We calculated the electron affinity and band gap of 8 films that contain tellurium with PBE+D3 in GPAW, and the results are listed below. The atomic positions and cell shapes were relaxed in advance, using PBE.

```
crystal           crystal structure    film  electron affinity (eV)  band gap (eV)
CdHgTeSe(11-20)                P3m1  11.4 Å                   4.384            0.9
Ga2Te3(010)                      Cc   6.4 Å                   4.145            0.6
Cd2TeSe(11-20)                 P3m1   6.8 Å                   3.978            1.6
CdTe(10-10)                wurtzite   8.1 Å                   3.896            1.4
Zn2TeSe(11-20)                 P3m1   8.4 Å                   3.699            1.9
CsKTe3(110)                  Cmc2_1  13.9 Å                   3.639            0.7
ZnCdTe2(11-20)                 P3m1   6.7 Å                   3.512            1.9
MgZnCdTe3(11-20)               P3m1   4.5 Å                   3.268            2.3
```

As a rule of thumb, the band gap tends to be smaller where the electron affinity is larger. There are exceptions. Not all crystals follow this pattern. The electron affinity is larger for Cd2TeSe(11-20) (3.978 eV) than for CsKTe3(110) (3.639 eV), whereas the band gap of Cd2TeSe(11-20) (1.6 eV) is larger than that of CsKTe3(110) (0.7 eV).

Looking down the band gap column, the largest value belongs to MgZnCdTe3(11-20) (2.3 eV) and the smallest to Ga2Te3(010) (0.6 eV). Taking the 3 crystals that contain zinc on their own, their band gap averages 2.0 eV. For the remaining crystals the mean is 1.0 eV.